Mean nearest-neighbour distance, formation energy and density of crystals that contain gold

Listed below are 9 crystals that contain gold together with their mean nearest-neighbour distance, formation energy and density. All values were obtained from MACE-MPA-0 calculations performed in MACE 0.3.16.

| crystal | structure | mean nearest-neighbour distance (Å) | formation energy (eV/atom) | density (g/cm³) |
|---|---|---|---|---|
| NaAuO2 | Cmcm | 2.12 | -0.8752 | 6.6 |
| Sc2AgAu | Heusler | 2.96 | -0.5578 | 8.2 |
| AlAuSe2 | P3m1 | 2.46 | -0.3498 | 6.2 |
| LiAuSb | P4/nmm | 2.83 | -0.2171 | 7.8 |
| CuAuO2 | R-3m | 1.92 | -0.1774 | 8.3 |
| CuAuSn2 | Imm2 | 2.69 | -0.1015 | 9.5 |
| In3AuSn | Cm | 3.08 | -0.0603 | 8.6 |
| Ag3Au3Sn2 | Amm2 | 2.95 | -0.0593 | 12.2 |
| LiAu2N | P4/mmm | 2.07 | 0.2087 | 9.5 |

Values of the formation energy lie between -0.8752 eV/atom, for NaAuO2, and 0.2087 eV/atom, for LiAu2N. The density and the formation energy broadly increase together: where the density is higher, the formation energy is usually higher. NaAuO2 and AlAuSe2 run against the tendency: with a density of 6.6 g/cm³ against 6.2 g/cm³, NaAuO2 has the higher density, whereas its formation energy, -0.8752 eV/atom against -0.3498 eV/atom, is lower.